Calculated mean nearest-neighbour distances of crystals of three elements

Using r2SCAN+rVV10 in VASP 6.6.1, I worked out the mean nearest-neighbour distances for 21 crystals of three elements, and these calculated values make up the table below. The mean atomic mass in the table is not a calculated result, as it follows directly from the chemical formula.

| crystal | mean nearest-neighbour distance (Å) | mean atomic mass (u) |
|---|---|---|
| W3Te4Se2 (P3m1) | 2.6641 | 135.5 |
| HgCdSe2 (P-4m2) | 2.6517 | 117.7 |
| CdHg4S5 (I-4m2) | 2.5521 | 107.5 |
| HfTeO (P3m1) | 2.3794 | 107.4 |
| SnSbBr (P3m1) | 2.9466 | 106.8 |
| BiBrO (P4/nmm) | 2.6062 | 101.6 |
| SrSnSe3 (P6_3mc) | 2.7770 | 88.6 |
| VBiC2 (P6_3mc) | 2.0189 | 71.0 |
| ZrSeS (P-3m1) | 2.6082 | 67.4 |
| Ge5Se3S2 (C2/m) | 2.7186 | 66.4 |
| Zr3TaN4 (R-3m) | 2.2509 | 63.8 |
| MnCo2Ge (Heusler) | 2.4573 | 61.4 |
| Sn2OF2 (C2/m) | 2.1095 | 58.3 |
| YHSe (P-6m2) | 2.4561 | 56.3 |
| Ca3SnO (Pm-3m) | 2.6061 | 51.0 |
| HfTiO4 (F-43m) | 1.8300 | 48.4 |
| LaAlO3 (P3m1) | 2.0331 | 42.8 |
| CdSiN2 (R3m) | 1.8272 | 42.1 |
| MnPS4 (C2/m) | 2.0909 | 35.7 |
| Al2PN (P3m1) | 2.0366 | 24.7 |
| AlBN2 (Amm2) | 1.5534 | 16.5 |

Looking at the mean nearest-neighbour distance, the two ends of the range are SnSbBr at 2.9466 Å and AlBN2 at 1.5534 Å. In most cases a larger mean nearest-neighbour distance goes with a higher mean atomic mass. Ca3SnO and VBiC2 are a case where the tendency fails, since Ca3SnO has the larger mean nearest-neighbour distance (2.6061 Å compared with 2.0189 Å) but a mean atomic mass that is lower (51.0 u compared with 71.0 u). A further exception is found with Ge5Se3S2 and CdHg4S5. Here Ge5Se3S2 has the larger mean nearest-neighbour distance (2.7186 Å against 2.5521 Å), yet its mean atomic mass is lower than that of CdHg4S5 (66.4 u against 107.5 u). HgCdSe2 and Ca3SnO have almost the same mean nearest-neighbour distance (2.6517 Å and 2.6061 Å), but their mean atomic mass differs clearly, at 117.7 u and 51.0 u.